Mean nearest-neighbour distance and maximum zone-centre phonon frequency without LO shift of crystals that contain silver

The table below lists mean nearest-neighbour distance and maximum zone-centre phonon frequency without LO shift for 9 crystals that contain silver, calculated with PBE in SIESTA. Unlike the other columns, mean atomic mass follows from the formula and was not calculated.

```
crystal                mean nearest-neighbour distance (Å)  mean atomic mass (u)  max. phonon at Γ, no LO shift (cm⁻¹)
AgI (zinc blende)                                     2.90                   117                                 99.25
Zr2Ag (I4/mmm)                                        3.03                    97                                200.90
BaAgBi (P-6m2)                                        3.17                   151                                131.38
Cu2AgPd (P4/mmm)                                      2.68                    85                                230.89
AgSe (zinc blende)                                    2.62                    93                                154.04
HfAgSn (half-Heusler)                                 2.90                   135                                150.62
ScAgF4 (R-3m)                                         2.17                    38                                446.61
Li3Ag (Fm-3m)                                         2.77                    32                                389.45
Zn2AgAu (Heusler)                                     2.73                   109                                171.43
```

- Sorting by maximum zone-centre phonon frequency without LO shift roughly reverses the order by mean atomic mass, with a higher maximum zone-centre phonon frequency without LO shift usually meaning a lower mean atomic mass.
- Zr2Ag goes against this: its maximum zone-centre phonon frequency without LO shift is higher than that of AgSe (200.90 cm⁻¹ against 154.04 cm⁻¹), yet its mean atomic mass is higher (97 u against 93 u).
- The maximum zone-centre phonon frequency without LO shift of ScAgF4 is the highest in the set (446.61 cm⁻¹), and that of AgI is the lowest (99.25 cm⁻¹).